### Band gap and electron affinity of films with (110) faces

Table of band gap and electron affinity, calculated with HSE06@PBE in GPAW 26.7.0, covering 15 films with (110) faces. Structures were relaxed beforehand with PBE.

| crystal | crystal structure | film | band gap (eV) | electron affinity (eV) |
|---|---|---|---|---|
| Ga2AsP(110) | Pmc2_1 | 6.9 Å | 2.0 | 3.539 |
| HfO2(110) | I4_1/amd | 4.2 Å | 4.4 | 2.167 |
| Ga2InP3(110) | Cmc2_1 | 11.7 Å | 2.2 | 3.542 |
| LiAgF2(110) | I-42d | 5.5 Å | 4.0 | 3.651 |
| ZnCl2(110) | I-42d | 8.3 Å | 5.2 | 3.638 |
| SiGe2Sn(110) | I-42d | 8.3 Å, H-capped | 1.6 | 3.308 |
| BaO(110) | rock salt | 6.0 Å | 2.2 | 1.426 |
| SiO2(110) | I-4 | 12.5 Å | 5.5 | 3.954 |
| AgGaS2(110) | I-42d | 4.1 Å | 3.5 | 3.630 |
| LiSi2N3(110) | Cmc2_1 | 4.6 Å | 4.5 | 1.603 |
| SiGe(110) | zinc blende | 15.9 Å, H-capped | 1.5 | 3.295 |
| Ga5Sb2As3(110) | – | 10 Å, Sb at the surface | 0.9 | 3.869 |
| SnC(110) | zinc blende | 5.4 Å, H-capped | 3.1 | 2.113 |
| MgSiN2(110) | I-42d | 8.2 Å | 3.8 | 2.480 |
| SnS2(110) | Fd-3m | 5.3 Å | 2.1 | 4.569 |

Range of electron affinity: from 1.426 eV for BaO(110) up to 4.569 eV for SnS2(110). Between the band gap and the electron affinity there is no clear connection in this set.